Calculated maximum atomic spin moment and maximum gap near the Fermi level for point defects in crystals that contain magnesium

We start from a table of 6 point defects in crystals that contain magnesium. The columns give the maximum atomic spin moment and maximum gap near the Fermi level, which were obtained from TPSS calculations run in VASP. The structures used here were relaxed beforehand with PBEsol.

\begin{tabular}{lrrrr}
\hline
crystal & crystal structure & defect & max. spin moment of an atom (μB) & max. gap near the Fermi level (eV) \\
\hline
MgTiO3 & C2/m & P-doped, cell of 30 atoms & 0.4 & 1.554 \\
MgTiB2O6 & R-3 & 25\% Cu & 0.7 & 1.541 \\
MgCdTe2 & P-4m2 & Bi-doped, cell of 32 atoms & 0.3 & 1.501 \\
MgZn2O3 & P3m1 & Cu-doped, cell of 36 atoms & 0.6 & 0.560 \\
Mg3CdO4 & Pm & Cd vacancy, cell of 31 atoms & 0.3 & 1.889 \\
Mg4TeSe3 & P-43m & Sb-doped, cell of 32 atoms & 0.2 & 1.287 \\
\hline
\end{tabular}

The maximum atomic spin moment and the maximum gap near the Fermi level do not seem to follow each other here in any clear way. Reading down the maximum atomic spin moment column, MgTiB2O6 with 25% Cu has the largest value at 0.7 μB, and Sb-doped Mg4TeSe3 has the smallest at 0.2 μB.